### Table of band gap and formation energy for crystals that contain nitrogen

For 6 crystals that contain nitrogen, the band gap and formation energy were calculated with PBEsol in SIESTA 5.4.2. The results are listed in the table below. The mean atomic mass is obtained from the formula alone and is not an outcome of the calculations.

```
crystal   structure  mean atomic mass (u)  band gap (eV)  formation energy (eV/atom)
WN        NiAs type                 98.92          0.000                      -0.605
Hf3N4          C2/m                 84.50          0.884                      -2.039
ZrWN2         P-6m2                 75.77          0.000                      -1.294
LaWN3           R3c                 72.95          0.930                      -1.400
YScAl3N5         Cm                 28.48          1.100                      -1.651
Al5P3N2        Imm2                 25.58          0.000                      -0.777
```

There is a general tendency for the formation energy to be lower where the band gap is larger. LaWN3 and Hf3N4 run against this tendency. Although the band gap of LaWN3 is larger, 0.930 eV as against 0.884 eV, its formation energy (-1.400 eV/atom) is higher than that of Hf3N4 (-2.039 eV/atom).